Listed below are 10 crystals that contain tellurium with their density, mean nearest-neighbour distance and band gap, calculated in the unnamed code at the HSE12 level. The mean atomic mass follows from the chemical formula and is not a result of the calculations.

| crystal | structure | density (g/cm³) | mean nearest-neighbour distance (Å) | band gap (eV) | mean atomic mass (u) |
|---|---|---|---|---|---|
| TeO3 | R-3c | 6.4 | 1.8959 | 3.6 | 44 |
| TeS3 | R-3c | 4.5 | 2.6393 | 0.0 | 56 |
| Mg3Te2Se | Immm | 4.7 | 2.8256 | 1.4 | 68 |
| MgTe | rock salt | 4.8 | 2.9628 | 1.3 | 76 |
| CaTe | NiAs type | 4.2 | 3.2021 | 2.7 | 84 |
| CaZnTe2 | P-31m | 5.3 | 3.0162 | 0.0 | 90 |
| TeSe3 | R-3c | 6.3 | 2.8001 | 0.0 | 91 |
| CaZn5Te6 | P-31m | 6.2 | 2.8920 | 0.0 | 94 |
| CuAgHgSiTe4 | I-4 | 6.4 | 2.6107 | 1.0 | 114 |
| Ag2HgSiTe4 | I-42m | 6.3 | 2.6348 | 1.0 | 119 |

In most cases, a higher density goes with a smaller mean nearest-neighbour distance. The tendency does not hold for CaZnTe2 compared with TeS3. Although the density of CaZnTe2 is higher, at 5.3 g/cm³ against 4.5 g/cm³, its mean nearest-neighbour distance of 3.0162 Å is larger than the 2.6393 Å of TeS3. CaTe shows the largest mean nearest-neighbour distance in the table, 3.2021 Å. The smallest mean nearest-neighbour distance, 1.8959 Å, belongs to TeO3.